**Crystals of space group Im-3 and their calculated maximum atomic spin moments**

Calculations with PBEsol in Quantum ESPRESSO yielded the maximum atomic spin moments of 6 crystals of space group Im-3, which are listed below. The values of the mean atomic mass derive from the formula of each crystal, not from the calculations.

| crystal | max. spin moment of an atom (μB) | mean atomic mass (u) |
|---|---|---|
| LaFe4Sb12 | 0.26 | 107 |
| BaFe4Sb12 | 0.52 | 107 |
| CaTi4Cu3O12 | 0.54 | 31 |
| CaFe4Sb12 | 0.54 | 101 |
| Hf4Cu3SnO12 | 0.60 | 61 |
| SrMn7O12 | 3.26 | 33 |

Of all entries, SrMn7O12 shows the largest maximum atomic spin moment, 3.26 μB, and LaFe4Sb12 the smallest, 0.26 μB. In general, a higher mean atomic mass is accompanied by a smaller maximum atomic spin moment. An exception is Hf4Cu3SnO12: its mean atomic mass (61 u) is higher than that of CaTi4Cu3O12 (31 u), yet its maximum atomic spin moment (0.60 μB) is larger than that of CaTi4Cu3O12 (0.54 μB). For the 3 crystals that contain oxygen, the mean maximum atomic spin moment amounts to 1.47 μB. The remaining crystals average 0.44 μB.